# Crystals with the spinel structure that contain sulfur and their calculated mean nearest-neighbour distance, band gap and density

We list below the mean nearest-neighbour distance, band gap and density of 11 crystals with the spinel structure that contain sulfur. None of these numbers is measured: all come from PBEsol calculations run in Quantum ESPRESSO.

| crystal | mean nearest-neighbour distance (Å) | band gap (eV) | density (g/cm³) |
|---|---|---|---|
| V2CuS4 | 2.2425 | 0.00 | 4.282 |
| FeNi2S4 | 2.1316 | 0.00 | 5.083 |
| Ti2FeS4 | 2.2584 | 0.00 | 3.876 |
| Fe2GeS4 | 2.2574 | 0.00 | 4.704 |
| ZnCo2S4 | 2.2417 | 0.58 | 4.858 |
| CaCo2S4 | 2.3213 | 0.83 | 3.831 |
| Mg2SiS4 | 2.2720 | 1.16 | 2.619 |
| MgSc2S4 | 2.4726 | 1.46 | 2.724 |
| Y2MgS4 | 2.5474 | 1.69 | 3.257 |
| MgIn2S4 | 2.5057 | 1.73 | 4.087 |
| Al2CdS4 | 2.4332 | 2.50 | 3.630 |

Crystals with a larger mean nearest-neighbour distance mostly have a larger band gap as well. Ti2FeS4 and ZnCo2S4 go against this. Although Ti2FeS4 has the larger mean nearest-neighbour distance of the two (2.2584 Å and 2.2417 Å), its band gap of 0.00 eV is smaller than the 0.58 eV of ZnCo2S4. Ti2FeS4 and Mg2SiS4 have nearly the same mean nearest-neighbour distance, 2.2584 Å and 2.2720 Å, but clearly different band gaps: 0.00 eV and 1.16 eV.